Here we turn to 16 films with (11-20) faces, whose minimum direct gap and ionisation energy were calculated with PBEsol. All calculations were made in VASP 6.6.1, and the table below sets out the results.

\begin{tabular}{lrrrr}
\hline
crystal & crystal structure & film & minimum direct gap (eV) & ionisation energy (eV) \\
\hline
LiGaTe2(11-20) & R3m & 4.3 Å & 2.2 & 5.9 \\
MgZn2CdO4(11-20) & P3m1 & 5.0 Å & 1.5 & 5.7 \\
CdTe(11-20) & wurtzite & 13.8 Å & 1.4 & 5.3 \\
Sc2O3(11-20) & R3m & 10.2 Å & 3.8 & 5.3 \\
AlAgO2(11-20) & P6\_3/mmc & 7.2 Å & 1.5 & 5.2 \\
Ga3AlAs4(11-20) & P3m1 & 10.0 Å & 1.3 & 5.2 \\
GaInAs2(11-20) & P3m1 & 8.3 Å & 1.2 & 5.1 \\
CaPbS2(11-20) & R-3m & 4.1 Å & 2.6 & 5.0 \\
Al2PN(11-20) & R3m & 8.7 Å & 0.9 & 5.0 \\
Ga4SbAsP2(11-20) & R3m & 8.0 Å & 1.3 & 5.0 \\
In2B2AsP3(11-20) & – & 7 Å, As at the surface & 0.7 & 4.9 \\
SnC(11-20) & wurtzite & 10.7 Å, H-capped & 1.9 & 4.5 \\
TiSiC2(11-20) & P6\_3mc & 6.4 Å & 0.9 & 4.5 \\
ScInN2(11-20) & R-3m & 6.5 Å & 0.4 & 4.3 \\
HfSiC2(11-20) & P3m1 & 8.3 Å & 1.1 & 4.0 \\
Li4CuAuSb2(11-20) & R3m & 11.3 Å & 0.3 & 3.6 \\
\hline
\end{tabular}

Of all the crystals in the table, LiGaTe2(11-20) has the highest ionisation energy, 5.9 eV, and Li4CuAuSb2(11-20) the lowest, 3.6 eV. As a broad tendency, the crystals with the higher ionisation energy are also those with the larger minimum direct gap, but the tendency admits exceptions. One departure from the rule is found in GaInAs2(11-20), whose ionisation energy of 5.1 eV is higher than the 4.5 eV of SnC(11-20), while its minimum direct gap of 1.2 eV is smaller than the 1.9 eV of SnC(11-20). The same kind of exception appears when CdTe(11-20) is set beside CaPbS2(11-20). Here CdTe(11-20) has the higher ionisation energy (5.3 eV, compared with 5.0 eV), and yet its minimum direct gap is smaller (1.4 eV, compared with 2.6 eV).